The following table gives volume per atom, density of states near the Fermi level and Fermi velocity for each of 13 elemental crystals, as calculated at the TM level in VASP.

```
crystal	volume per atom (Å³)	DOS within 0.2 eV of the Fermi level (states/eV per atom)	mean Fermi velocity (×10⁵ m/s)
Ti (Fddd)	17.1	2.060	2.3
Ti (hcp)	17.1	1.031	2.9
V (Fddd)	13.5	1.355	3.7
Ir (R-3m)	14.1	1.055	5.4
Nb (bcc)	17.8	1.528	5.6
Ir (fcc)	14.1	0.899	8.0
W (bcc)	15.9	0.422	8.0
Cu (hcp)	11.3	0.326	9.5
Cu (bcc)	11.4	0.310	10.7
Cu (fcc)	11.3	0.298	10.8
Sn (I4_1/amd)	26.1	0.442	13.1
In (hcp)	25.1	0.478	14.1
In (I4/mmm)	25.0	0.406	16.2
```

At the upper end of the density of states near the Fermi level column stands Ti (Fddd) with 2.060 states/eV per atom. At the lower end stands Cu (fcc) with 0.298 states/eV per atom. There is a general tendency for the Fermi velocity to be lower in crystals whose density of states near the Fermi level is higher. Not every pair follows the rule. For In (hcp) the density of states near the Fermi level is 0.478 states/eV per atom and for Cu (hcp) it is 0.326 states/eV per atom, yet the Fermi velocity of In (hcp) (14.1 ×10⁵ m/s) is higher than that of Cu (hcp) (9.5 ×10⁵ m/s). The comparison of Nb with Ti (hcp) also runs against the tendency. Although the density of states near the Fermi level of Nb is higher (1.528 states/eV per atom against 1.031 states/eV per atom), its Fermi velocity of 5.6 ×10⁵ m/s is higher than the 2.9 ×10⁵ m/s found for Ti (hcp). Crystals that contain copper, of which there are 3, show a mean density of states near the Fermi level of 0.311 states/eV per atom, while the other crystals average 0.968 states/eV per atom.